### Computed density and volume per atom for crystals of space group P-6m2 that contain oxygen

For 9 crystals of space group P-6m2 that contain oxygen, the density and volume per atom were calculated with PBE using VASP. The results are tabulated below. The mean atomic mass in the table was not calculated in these runs. It follows from the formula.

```
crystal,density (g/cm³),volume per atom (Å³),mean atomic mass (u)
AlO2,3.31,9.9,19.66
Mg2O5,2.63,11.6,18.37
Be2SeO2,3.38,12.7,25.80
Zn5O,6.76,14.0,57.15
Cd2SnO3,6.57,16.5,65.25
LuHf4O,11.21,22.3,150.82
Sn2TeO2,5.67,23.2,79.40
Lu3Sc2O,7.37,23.7,105.14
Hg2O,9.42,24.5,139.06
```

The highest density in the table was found for LuHf4O, at 11.21 g/cm³. The lowest density was that of Mg2O5, at 2.63 g/cm³. Crystals with a higher mean atomic mass mostly had a higher density as well. Against this tendency, the density of Sn2TeO2 (5.67 g/cm³) was lower than that of Zn5O (6.76 g/cm³), even though Sn2TeO2 had the higher mean atomic mass (79.40 u against 57.15 u). Sn2TeO2 had heavier atoms than Zn5O and was still less dense. This followed entirely from the larger volume per atom, 23.2 Å³ compared with 14.0 Å³, since density is mean atomic mass over volume per atom.